Minimum direct gaps of crystals that contain tellurium

For 9 crystals that contain tellurium the calculated minimum direct gaps are given below. The calculations used WC and were run in GPAW 26.7.0. These calculations start from structures relaxed earlier with HSE06. Unlike the other columns, the mean atomic mass is taken from the formula rather than calculated.

| crystal | minimum direct gap (eV) | mean atomic mass (u) |
|---|---|---|
| AlGa3Ag4Te8 (C2) | 0.4 | 105.5 |
| Ga2Ag2TeSe3 (C2) | 0.2 | 90.0 |
| Mg4Te3S (Cm) | 1.7 | 64.0 |
| ZnBeTe2 (I-42d) | 2.2 | 82.4 |
| Al2Ag2TeSe3 (C2) | 1.0 | 79.3 |
| MgTe (P4_2/mnm) | 2.2 | 76.0 |
| GaBiTeO6 (P312) | 2.4 | 55.8 |
| AlCuTe2 (I-42d) | 1.1 | 86.4 |
| Ge2Bi2Te5 (Cm) | 0.3 | 133.5 |

In most pairs of crystals, the one with the higher mean atomic mass has the smaller minimum direct gap. For ZnBeTe2 and Mg4Te3S the order is different: ZnBeTe2 has the higher mean atomic mass (82.4 u versus 64.0 u), while its minimum direct gap (2.2 eV) is larger than that of Mg4Te3S (1.7 eV). Of all entries, GaBiTeO6 shows the largest minimum direct gap (2.4 eV) and Ga2Ag2TeSe3 the smallest (0.2 eV). The 3 crystals that contain silver have a mean minimum direct gap of 0.5 eV, the others one of 1.7 eV.